## Films with (001) faces compared by minimum direct gap and ionisation energy

For 12 films with (001) faces we calculated the minimum direct gap and ionisation energy with PBEsol, running CP2K, and the results are summarised below.

```
crystal,crystal structure,film,minimum direct gap (eV),ionisation energy (eV)
MgWO4(001),P2/c,4.9 Å,4.4,7.9
NaZnF3(001),Pnma,8.1 Å,3.6,7.2
ScTaO4(001),P2/c,10.2 Å,3.3,6.9
NaF(001),rock salt,11.7 Å,5.8,6.7
SnPbF4(001),–,"8 Å, Sn at the surface",4.0,6.5
LuScO3(001),C2/m,5.9 Å,3.6,5.9
TaCuS3(001),Pnma,17.5 Å,0.3,5.6
LiScO2(001),P4_12_12,9.9 Å,3.6,5.1
PdTe2(001),Pa-3,6.6 Å,0.4,4.9
Si(001),diamond,"21.7 Å, H-capped",0.8,4.8
Ge(001),diamond,"21.3 Å, H-capped",0.3,4.5
PbTe(001),rock salt,13.1 Å,0.9,4.3
```

In most cases a crystal with a larger minimum direct gap also has a higher ionisation energy. The tendency does not hold for PbTe(001) against TaCuS3(001): the minimum direct gap is larger for PbTe(001) (0.9 eV against 0.3 eV), whereas its ionisation energy is lower (4.3 eV against 5.6 eV). A second case of this kind involves NaF(001) and NaZnF3(001): with a minimum direct gap of 5.8 eV against 3.6 eV, NaF(001) has the larger minimum direct gap of the two, but an ionisation energy of 6.7 eV, which is lower than the 7.2 eV found for NaZnF3(001). Of the crystals listed, 3 contain fluorine. Their mean minimum direct gap is 4.5 eV, compared with 2.0 eV for the rest.